### Crystals of three elements: calculated net spin moment per atom and volume per atom

Calculations with LDA in VASP 6.6.1 yielded the net spin moment per atom and volume per atom of 7 crystals of three elements, which are listed below.

```
crystal   structure  net moment per atom (μB)  volume per atom (Å³)
Fe2Co2Pd       I4mm                       1.7                  11.4
CoNiCu         P3m1                       0.6                  10.3
ZrCoF6        Fm-3m                       0.4                  15.5
EuMg2Cu9   P6_3/mmc                       0.6                  13.8
Re2TeS3        P3m1                       0.0                  18.4
LaCo3B        Pm-3m                       0.1                  12.3
In2CoNi      P4/mmm                       0.1                  14.3
```

For most of the crystals, a larger volume per atom goes together with a smaller net spin moment per atom. Not all crystals follow this pattern. The volume per atom is larger for ZrCoF6 (15.5 Å³) than for LaCo3B (12.3 Å³), whereas the net spin moment per atom of ZrCoF6 (0.4 μB) is larger than that of LaCo3B (0.1 μB). The volume per atom ranges from 10.3 Å³ for CoNiCu to 18.4 Å³ for Re2TeS3.